For 10 crystals that contain lead, the table gives the band gaps, as calculated with PBE in Quantum ESPRESSO. The geometries used here come from a relaxation with rev-vdW-DF2. The column of mean atomic mass is derived from the formula alone.

```
crystal,structure,band gap (eV),mean atomic mass (u)
PbC2O4,P-1,2.7,42.17
Ge3PbSe3S,Pm,0.6,86.76
PbS,rock salt,0.4,119.63
Sn3PbO4,Cm,1.3,78.42
ZnPbO2,P4mm,1.6,76.14
TaPb2BiO6,Pmm2,1.4,90.03
GePbO2,Cm,1.5,77.96
Ge3Pb5O8,Cm,0.8,86.37
LaTaPb2O6,Pmm2,1.9,83.03
PbS,P6_3mc,0.3,119.63
```

Band gap: maximum 2.7 eV (PbC2O4), minimum 0.3 eV (PbS (P6_3mc)). In most cases, the crystal with the higher mean atomic mass has the smaller band gap. This does not hold for TaPb2BiO6 and Ge3Pb5O8. The mean atomic mass of TaPb2BiO6, 90.03 u, exceeds the 86.37 u of Ge3Pb5O8, but the band gap of TaPb2BiO6 is larger: 1.4 eV against 0.8 eV. Mean band gap: 0.4 eV for the 3 crystals that contain sulfur, 1.6 eV for the rest.

The calculations say nothing about whether every one of these crystals can be made. Some have only been described on paper.